**Computed ionisation energy, mean nearest-neighbour distance, minimum direct gap and electron affinity for sheets that contain lead**

Below are 8 sheets that contain lead. For each one the table gives the ionisation energy, mean nearest-neighbour distance, minimum direct gap and electron affinity, as calculated with LDA in Quantum ESPRESSO.

\begin{tabular}{lrrrrr}
\hline
crystal & form & ionisation energy (eV) & mean nearest-neighbour distance (Å) & minimum direct gap (eV) & electron affinity (eV) \\
\hline
PbF4 & single layer & 10.845 & 2.021 & 3.084 & 7.908 \\
TaVPbS6 & single layer & 6.276 & 2.399 & 0.608 & 5.785 \\
PbIF & single layer & 6.661 & 2.764 & 2.665 & 4.456 \\
PbBrF & single layer & 7.179 & 2.689 & 3.453 & 4.308 \\
PbI2 & parallel, I over a deeper I & 6.277 & 3.177 & 2.228 & 4.067 \\
Pb2TeSe & single layer & 4.513 & 2.920 & 0.741 & 3.859 \\
PbTe & single layer & 4.608 & 2.978 & 1.083 & 3.537 \\
PbO & single layer & 5.040 & 2.290 & 2.721 & 2.319 \\
\hline
\end{tabular}

Of all entries, PbBrF has the largest minimum direct gap at 3.453 eV, and TaVPbS6 has the smallest minimum direct gap at 0.608 eV. A higher ionisation energy mostly comes with a larger minimum direct gap in this table, though not in every case. Exceptions exist. For TaVPbS6, the ionisation energy is 6.276 eV and the minimum direct gap 0.608 eV, for PbTe they are 4.608 eV and 1.083 eV, so the ionisation energy of TaVPbS6 is higher while its minimum direct gap is smaller. A further exception is PbI2 compared with PbO. Its ionisation energy is higher, 6.277 eV against 5.040 eV, but its minimum direct gap of 2.228 eV is smaller than the 2.721 eV of PbO. The ionisation energy of TaVPbS6 is 6.276 eV, almost the same as the 6.277 eV of PbI2. Their minimum direct gap values are clearly apart, though, at 0.608 eV and 2.228 eV.